### Crystals of space group R3m that contain tellurium, with calculated band gaps

The band gaps listed here for 9 crystals of space group R3m that contain tellurium are calculated values. We obtained them with AM05 in Quantum ESPRESSO 7.5. The atomic positions and cell shapes were taken from a prior relaxation with PBEsol. Unlike the other columns, the mean atomic mass does not come from the calculations but from the formula of each crystal.

| crystal | mean atomic mass (u) | band gap (eV) |
|---|---|---|
| Cd5Te4Se | 115 | 0.409 |
| MgZnTe2 | 86 | 1.378 |
| BeCd4Te5 | 110 | 0.958 |
| Cd4HgTe5 | 129 | 0.252 |
| CuBiTe2 | 132 | 0.000 |
| MgCd4Te5 | 111 | 0.941 |
| Zn5Te4Se | 92 | 0.732 |
| SnPb4Te4Se | 154 | 0.376 |
| ZnCd4Te5 | 115 | 0.704 |

The largest band gap here is that of MgZnTe2, 1.378 eV, and the smallest is that of CuBiTe2, 0.000 eV. As a rule, the band gap is smaller where the mean atomic mass is higher. This is a tendency, not a strict law. Compare BeCd4Te5 with Zn5Te4Se. Although BeCd4Te5 has the higher mean atomic mass (110 u, against 92 u), its band gap of 0.958 eV is larger than the 0.732 eV of Zn5Te4Se.